Calculations with VASP 6.6.1 at the r2SCAN level supply the defect formation energy and density of states near the Fermi level of the 13 point defects in crystals that contain silicon assembled in the table.

```
crystal,crystal structure,defect,defect formation energy (eV),DOS within 0.4 eV of the Fermi level (states/eV per atom)
ZrHfTa2Si4,Pmm2,"Hf-on-Ta antisite (site 1 of 2), cell of 32 atoms",-0.3,0.434
PtSi,Pnma,"Si interstitial, cell of 33 atoms",5.2,0.296
TiSi2,Cmcm,"Si-on-Ti antisite, cell of 30 atoms",3.3,0.283
MoSiC2,P3m1,"Mo vacancy (site 2 of 2), cell of 31 atoms",3.3,0.403
Ti6SiGe2,P-62m,"Si vacancy, cell of 53 atoms",3.0,0.683
CoNi3MoSi7,R3m,"Mo-on-Si antisite (site 7 of 7), cell of 36 atoms",1.3,0.436
ZrTiSi4,Amm2,"Ti vacancy, cell of 29 atoms",3.0,0.236
Si3GeC2,Cmc2_1,"Ge-on-Si antisite (site 2 of 3), cell of 24 atoms",0.8,0.101
LuTiSi,P4/nmm,"Si-on-Ti antisite, cell of 24 atoms",0.2,0.741
HfTa2Si6,C222,"Hf vacancy, cell of 35 atoms",4.1,0.262
Si3C,P3m1,"C-on-Si antisite (site 3 of 9), cell of 36 atoms",-0.6,0.172
Ti3MoSi2C6,C2,"C vacancy (site 1 of 3), cell of 35 atoms",1.5,0.448
Co3NiSi8,Pm-3m,"Si vacancy, cell of 23 atoms",2.5,0.347
```

No consistent connection between the density of states near the Fermi level and the defect formation energy emerges from these data. The Ge-on-Si antisite in Si3GeC2 has the lowest density of states near the Fermi level in the table, 0.101 states/eV per atom, whereas that of the Si-on-Ti antisite in LuTiSi, 0.741 states/eV per atom, is the highest.